### Table of maximum atomic spin moments for crystals of space group C2/m

For 11 crystals of space group C2/m, the maximum atomic spin moments were calculated at the HSE03 level using the unnamed code. The results are collected in the following table. The geometries used here come from an earlier relaxation with PBE. Note on the columns: the mean atomic mass is obtained from the formula, not from the calculations.

\begin{tabular}{lrr}
\hline
crystal & max. spin moment of an atom (μB) & mean atomic mass (u) \\
\hline
Na2CrFeF6 & 3.6 & 26.78 \\
V6O13 & 0.8 & 27.03 \\
Na2MnFeF6 & 4.3 & 27.08 \\
K2MgMnF6 & 4.3 & 27.14 \\
NaMnO2 & 3.3 & 27.48 \\
VO2 & 0.8 & 27.65 \\
TiNbV2O8 & 1.2 & 30.89 \\
Hf2TiNbO8 & 0.7 & 52.15 \\
Sr2HfRuO6 & 1.2 & 55.08 \\
Mn3CrTe4 & 4.4 & 90.90 \\
Mn3NiTe4 & 4.4 & 91.74 \\
\hline
\end{tabular}

Knowing the maximum atomic spin moment of a crystal in this table says little about its mean atomic mass. The mean maximum atomic spin moment is 1.3 μB over the 6 crystals that contain oxygen and 4.2 μB over the rest.